**Data set on crystals that contain lithium: mean nearest-neighbour distance, shear modulus and bulk modulus**

The table below lists the mean nearest-neighbour distance, shear modulus and bulk modulus of 11 crystals that contain lithium, as calculated with MACE-MPA-0 in MACE 0.3.16. Mean atomic masses were derived from the formulas and are not outputs of the calculations. Some of these crystals exist only on paper, and calculations of this kind do not indicate whether the others can be made.

| crystal | structure | mean nearest-neighbour distance (Å) | shear modulus (GPa) | bulk modulus (GPa) | mean atomic mass (u) |
|---|---|---|---|---|---|
| LiMgPdSn | F-43m | 2.819 | 33.0 | 71.5 | 64.1 |
| LiNi3Cu3Ge | Amm2 | 2.515 | 42.4 | 126.2 | 55.8 |
| Li2Pd3Se8S | R-3m | 2.543 | 9.5 | 41.0 | 71.2 |
| Li2Al2SeS3 | Pm | 2.262 | 18.5 | 37.5 | 30.4 |
| LiGaSiO4 | C2/m | 1.748 | 68.6 | 124.6 | 24.1 |
| NaLiS2 | P3m1 | 2.464 | 10.7 | 26.1 | 23.5 |
| Li4TaNb2BiO12 | R3 | 1.978 | 63.1 | 99.4 | 39.8 |
| Li2ScAsS4 | C2/m | 2.598 | 35.4 | 58.2 | 32.7 |
| Li2CdSiO4 | C2/m | 1.921 | 42.9 | 101.6 | 27.3 |
| LiCuSn | P6_3/mmc | 2.711 | 19.5 | 59.4 | 63.1 |
| LiNbO3 | R3c | 1.944 | 43.0 | 94.2 | 29.6 |

The smallest mean nearest-neighbour distance was calculated for LiGaSiO4, 1.748 Å, whereas LiMgPdSn reaches the largest mean nearest-neighbour distance in the set, 2.819 Å. The mean nearest-neighbour distances roughly follow the mean atomic masses, with the larger mean nearest-neighbour distances found mostly among the crystals of higher mean atomic mass. Compare LiNbO3 and NaLiS2: the mean atomic mass is higher for LiNbO3 (29.6 u against 23.5 u), whereas the mean nearest-neighbour distance of LiNbO3 is smaller (1.944 Å against 2.464 Å). This does not follow the tendency.